## Ionisation energy, band gap and surface energy of films that contain zinc

Calculations with LDA in SIESTA gave the ionisation energy, band gap and surface energy of 9 films that contain zinc shown in the table.

| crystal | crystal structure | film | ionisation energy (eV) | band gap (eV) | surface energy (J/m²) |
|---|---|---|---|---|---|
| ZnF2(001) | rutile | 6.3 Å | 8.11 | 4.223 | 1.1 |
| ZnO(100) | P4_2/mnm | 5.5 Å | 5.66 | 1.770 | 1.0 |
| ZnSiO3(100) | C2/m | 5.9 Å | 7.39 | 2.999 | 1.0 |
| BaZnAsF(100) | P4/nmm | 6.3 Å | 3.48 | 0.740 | 0.9 |
| MgZn2S3(010) | Cc | 17.2 Å | 6.21 | 2.816 | 0.7 |
| ZnTe(110) | zinc blende | 10.9 Å | 5.29 | 1.907 | 0.5 |
| ZnCd2Te2S(010) | Imm2 | 6.5 Å | 5.18 | 1.025 | 0.5 |
| Zn2TeSe(11-20) | R3m | 4.1 Å | 5.81 | 2.651 | 0.4 |
| Zn2CdHg3Te6(010) | Cm | 13.4 Å | 5.23 | 1.189 | 0.3 |

The highest ionisation energy in the table is that of ZnF2(001) (8.11 eV), the lowest that of BaZnAsF(100) (3.48 eV). A larger band gap mostly goes with a higher ionisation energy. ZnTe(110) and ZnO(100) do not follow this tendency. The band gap of ZnTe(110) is larger (1.907 eV vs. 1.770 eV), yet its ionisation energy is lower than that of ZnO(100) (5.29 eV vs. 5.66 eV).